For 8 crystals of space group P4/nmm that contain oxygen, MACE-MPA-0 calculations in MACE yield the minimum optical phonon frequency and volume per atom shown in the table.

```
crystal  min. optical phonon at Γ (cm⁻¹)  volume per atom (Å³)
As2Te2O                             -246                 22.84
KLaHfO4                               38                 16.16
KYTiO4                               -69                 13.89
ZnCuO2                               -91                 12.96
KLaTiO4                               54                 14.62
KLaZrO4                               36                 16.54
RbNaO                               -135                 23.00
LaBeSbO                               63                 19.78
```

- The volume per atom gives no useful indication of the minimum optical phonon frequency here.
- Averaged over the 4 crystals that contain lanthanum, the minimum optical phonon frequency is 48 cm⁻¹. The other crystals average -135 cm⁻¹.
- At 63 cm⁻¹, the minimum optical phonon frequency of LaBeSbO is the highest in the set. As2Te2O has the lowest, -246 cm⁻¹.
- Down the group, the minimum optical phonon frequency rises at some steps and falls at others: KLaTiO4 54 cm⁻¹, KLaZrO4 36 cm⁻¹, KLaHfO4 38 cm⁻¹.

The phonon table reports each imaginary frequency with a minus sign. This signals that the structure, in this form, is not stable.